# The volume per atom, formation energy and band gap of crystals of space group R3m

For 8 crystals of space group R3m we compute the volume per atom, formation energy and band gap with r2SCAN, using GPAW, and collect the results in the table below.

| crystal | volume per atom (Å³) | formation energy (eV/atom) | band gap (eV) |
|---|---|---|---|
| Ge2Sn3C3 | 17.6 | 0.74 | 0.00 |
| InBP2 | 18.3 | 0.06 | 0.24 |
| Si3Ge | 20.8 | 0.01 | 0.73 |
| SiGe3 | 22.2 | 0.01 | 0.63 |
| Na2Li2TeSe | 25.2 | −1.18 | 2.70 |
| ScCdSbS | 30.2 | −0.78 | 0.78 |
| TlCdSbS | 31.3 | −0.25 | 0.00 |
| MgSnSb2 | 34.8 | −0.17 | 0.00 |

The table shows a general tendency for the formation energy to drop as the volume per atom grows. MgSnSb2 and Na2Li2TeSe depart from the trend. With a volume per atom of 34.8 Å³, MgSnSb2 exceeds Na2Li2TeSe (25.2 Å³), yet the formation energy of MgSnSb2, −0.17 eV/atom, is higher than that of Na2Li2TeSe, −1.18 eV/atom. The 3 crystals that contain germanium have a mean formation energy of 0.25 eV/atom, the others one of −0.46 eV/atom. Ge2Sn3C3 shows the highest formation energy in the table (0.74 eV/atom), while Na2Li2TeSe shows the lowest (−1.18 eV/atom).